Crystals that contain palladium compared by longitudinal speed of sound, formation energy, Debye temperature and Young's modulus

For 13 crystals that contain palladium, longitudinal speed of sound, formation energy, Debye temperature and Young's modulus were computed using HSE06 in the unnamed code, and the results are collected below.

```
crystal            longitudinal speed of sound (km/s)  formation energy (eV/atom)  elastic Debye temperature (K)  Young's modulus (GPa)
Ba2ZrPdO6 (Fm-3m)                                6.63                       −2.43                            532                    256
PdPtSi2 (Pmn2_1)                                 5.36                       −0.74                            381                    207
VPdPt (Pmmm)                                     5.23                       −0.50                            368                    261
PdIrO2 (R-3m)                                    5.22                       −0.52                            350                    176
NiPd2Sn (P4/mmm)                                 4.86                       −0.47                            336                    177
TiPd7 (Fm-3m)                                    4.96                       −0.41                            331                    176
Ta3Pd (Pm-3n)                                    4.77                       −0.21                            326                    261
AlPd3 (I4/mcm)                                   4.94                       −0.80                            324                    149
NiCuPdSn (Pmmm)                                  4.73                       −0.32                            324                    149
PdGe (Pnma)                                      4.71                       −0.57                            310                    135
Y3Zn2Pd (P4/mmm)                                 4.33                       −0.62                            281                     91
TaPd (R-3m)                                      4.35                       −0.17                            255                    150
SrPdGe3 (I4mm)                                   4.17                       −0.59                            249                     74
```

Broadly, where the Debye temperature is higher, the longitudinal speed of sound is higher too. Ta3Pd and AlPd3 go against this: Ta3Pd has the higher Debye temperature (326 K against 324 K), yet its longitudinal speed of sound is lower, 4.77 km/s against 4.94 km/s. Between SrPdGe3 (249 K) and Ba2ZrPdO6 (532 K) lies the whole spread of Debye temperature in this table.